For 10 crystals of space group P3m1, the minimum direct gap and lattice parameter a given below were calculated with LDA using GPAW 26.7.0.

```
crystal    minimum direct gap (eV)  a (Å)
SiC2                         3.057  2.908
ScAlGaN3                     2.015  3.000
WMoSe2S2                     1.514  3.181
HfZnN2                       2.803  3.203
Mo2Se3S                      1.260  3.213
Mo2Te2SeS                    1.105  3.321
MgCdS2                       1.858  4.027
SrGaGeH                      0.425  4.170
MgCdHgSe3                    0.206  4.242
BaAlSiH                      1.203  4.275
```

SiC2 shows the largest minimum direct gap in the table (3.057 eV), while MgCdHgSe3 shows the smallest minimum direct gap (0.206 eV). As the lattice parameter a increases, the minimum direct gap tends to decrease. MgCdS2 has a larger lattice parameter a than Mo2Se3S (4.027 Å against 3.213 Å), yet its minimum direct gap is larger, at 1.858 eV against 1.260 eV. A close match in lattice parameter a between HfZnN2 (3.203 Å) and Mo2Se3S (3.213 Å) does not extend to the minimum direct gap, which is 2.803 eV and 1.260 eV respectively. The 4 crystals that contain selenium have a mean minimum direct gap of 1.021 eV. For the others, the mean is 1.893 eV.